The distance to the site's neighbours, maximum gap near the Fermi level and change in volume per atom given here for 9 mercury-doped crystals that contain arsenic came from PBEsol calculations run in GPAW.

| crystal | crystal structure | defect | mean distance to neighbours (Å) | max. gap near the Fermi level (eV) | change in volume (%) |
|---|---|---|---|---|---|
| Al2AsP | P3m1 | Hg-doped, cell of 36 atoms | 2.572 | 1.40 | 0.9 |
| AlInAsP | R3m | Hg-doped, cell of 28 atoms | 2.545 | 1.05 | −0.2 |
| Al2In3AsP4 | Cm | Hg-doped, cell of 30 atoms | 2.544 | 1.01 | −0.2 |
| Al2GaAs3 | P3m1 | Hg-doped, cell of 24 atoms | 2.598 | 0.75 | 1.4 |
| GaAlAs2 | Cm | Hg-doped, cell of 36 atoms | 2.593 | 0.70 | 1.0 |
| AlGa2As3 | Imm2 | Hg-doped, cell of 30 atoms | 2.594 | 0.65 | 1.2 |
| Al3Ga4As7 | R3m | Hg-doped, cell of 42 atoms | 2.586 | 0.43 | 0.8 |
| MgGa2SnAs4 | I-42m | Hg-doped, cell of 40 atoms | 2.622 | 0.24 | 0.9 |
| AlIn5As3P3 | P3m1 | Hg-doped, cell of 36 atoms | 2.540 | 0.23 | −0.2 |

The distance to the site's neighbours ranged from 2.540 Å for Hg-doped AlIn5As3P3 to 2.622 Å for Hg-doped MgGa2SnAs4. Where the change in volume per atom was larger, the distance to the site's neighbours was mostly larger too. Not every pair followed it. Hg-doped AlGa2As3 had a larger change in volume per atom than Hg-doped MgGa2SnAs4 (1.2 % against 0.9 %), but a distance to the site's neighbours of 2.594 Å, which was smaller than the 2.622 Å of Hg-doped MgGa2SnAs4. The 3 crystals that contain indium averaged 2.543 Å in distance to the site's neighbours, while all other crystals averaged 2.594 Å.